Calculated density of states near the Fermi level, defect formation energy and outward shift of the neighbours of aluminium vacancies

The following table holds results for 8 aluminium vacancies, namely their density of states near the Fermi level, defect formation energy and outward shift of the neighbours. These were computed with PBE in the unnamed plane-wave code.

<table>
<tr><th>crystal</th><th>crystal structure</th><th>defect</th><th>DOS within 0.4 eV of the Fermi level (states/eV per atom)</th><th>defect formation energy (eV)</th><th>mean outward shift of neighbours (Å)</th></tr>
<tr><td>Y3Ti3Al2C2</td><td>P4mm</td><td>Al vacancy (8-fold site), cell of 29 atoms</td><td>0.83</td><td>3.0</td><td>0.007</td></tr>
<tr><td>AlNi</td><td>R-3m</td><td>Al vacancy, +1.6% biaxial strain in the (0001) plane, cell of 31 atoms</td><td>0.56</td><td>2.0</td><td>-0.025</td></tr>
<tr><td>TiAl6Mo</td><td>C2/m</td><td>Al vacancy (next to 8 Al, 2 Mo and 2 Ti), cell of 23 atoms</td><td>0.40</td><td>1.7</td><td>-0.024</td></tr>
<tr><td>Zn3Al5Au4</td><td>P-42m</td><td>Al vacancy (site 1 of 4), cell of 23 atoms</td><td>0.34</td><td>1.4</td><td>0.051</td></tr>
<tr><td>Al13Os4</td><td>C2/m</td><td>Al vacancy (site 2 of 7), cell of 33 atoms</td><td>0.29</td><td>0.2</td><td>-0.170</td></tr>
<tr><td>ZrHfAl4C5</td><td>R3m</td><td>Al vacancy (site 1 of 4), cell of 32 atoms</td><td>0.27</td><td>6.1</td><td>0.038</td></tr>
<tr><td>Al3NiCu2</td><td>P2/m</td><td>Al vacancy (next to 6 Cu and 2 Ni), cell of 23 atoms</td><td>0.27</td><td>1.0</td><td>-0.168</td></tr>
<tr><td>AlCu</td><td>C2/m</td><td>Al vacancy (next to 6 Al and 6 Cu), cell of 29 atoms</td><td>0.24</td><td>0.6</td><td>-0.055</td></tr>
</table>

Across most of the table, the crystals with a larger outward shift of the neighbours are also the ones with a higher defect formation energy. The Al vacancy in Y3Ti3Al2C2 and the Al vacancy in Zn3Al5Au4 are one counterexample. The outward shift of the neighbours of the Al vacancy in Zn3Al5Au4 (0.051 Å) is larger than that of the Al vacancy in Y3Ti3Al2C2 (0.007 Å), but the defect formation energy of the Al vacancy in Zn3Al5Au4 (1.4 eV) is lower than that of the Al vacancy in Y3Ti3Al2C2 (3.0 eV). Looking at the outward shift of the neighbours column, the Al vacancy in Zn3Al5Au4 comes out on top with 0.051 Å and the Al vacancy in Al13Os4 at the bottom with -0.170 Å.